## Calculated volume per atom, maximum zone-centre phonon frequency without LO shift, Young's modulus and bulk modulus, crystals of space group Cm

19 crystals of space group Cm, each with its volume per atom, maximum zone-centre phonon frequency without LO shift, Young's modulus and bulk modulus. The numbers come from my PET-OMat-S calculations in UPET.

| crystal | volume per atom (Å³) | max. phonon at Γ, no LO shift (cm⁻¹) | Young's modulus (GPa) | bulk modulus (GPa) |
|---|---|---|---|---|
| AlGa4InAs6 | 24.70 | 333.7 | 88 | 58.9 |
| Ga3In4AsP6 | 24.35 | 342.8 | 91 | 62.5 |
| Al5AsP3N | 18.78 | 626.1 | 121 | 86.2 |
| NbVW2Si5 | 14.20 | 401.9 | 276 | 194.2 |
| YScAl4N6 | 12.20 | 747.6 | 214 | 166.6 |
| AlGa5Sb4As2 | 27.86 | 331.9 | 76 | 48.5 |
| Al3InSb3As | 29.81 | 332.2 | 66 | 49.0 |
| Cd6Te5S | 34.50 | 236.3 | 36 | 36.6 |
| Si2Ge5Sn5 | 28.08 | 372.5 | 75 | 47.9 |
| Si9Sn | 21.66 | 494.3 | 128 | 78.5 |
| TaNb3VN5 | 10.62 | 657.6 | 528 | 325.3 |
| TaVAl2O8 | 11.61 | 967.8 | 196 | 167.0 |
| Al5GaSb3P3 | 25.35 | 406.5 | 80 | 58.1 |
| Al5GaSbP5 | 22.20 | 429.2 | 104 | 72.9 |
| BaSrCd4Si4 | 23.98 | 281.5 | 52 | 50.3 |
| ZrTa2Co8Ir | 12.70 | 265.8 | 287 | 211.5 |
| In4Ni5Sn | 16.99 | 235.2 | 70 | 85.8 |
| ZrTa2W3C6 | 11.12 | 695.7 | 434 | 307.2 |
| Ta2NbAsO10 | 13.23 | 957.0 | 173 | 134.1 |

Crystals with a higher maximum zone-centre phonon frequency without LO shift mostly have a higher Young's modulus too. One exception: Al5GaSb3P3 has a higher maximum zone-centre phonon frequency without LO shift than ZrTa2Co8Ir, 406.5 cm⁻¹ against 265.8 cm⁻¹, but its Young's modulus is lower, 80 GPa against 287 GPa. I see one more departure in Al5AsP3N and NbVW2Si5. Although Al5AsP3N has the higher maximum zone-centre phonon frequency without LO shift at 626.1 cm⁻¹ (NbVW2Si5: 401.9 cm⁻¹), the Young's modulus of Al5AsP3N is lower, at 121 GPa compared with 276 GPa for NbVW2Si5. Averaged over the 5 crystals that contain tantalum, the maximum zone-centre phonon frequency without LO shift is 708.8 cm⁻¹. For the others it is 398.0 cm⁻¹. TaVAl2O8 has the highest maximum zone-centre phonon frequency without LO shift in the table, 967.8 cm⁻¹. In4Ni5Sn has the lowest, 235.2 cm⁻¹.

I cannot tell from these calculations whether every crystal here can be made. Some of them exist only on paper.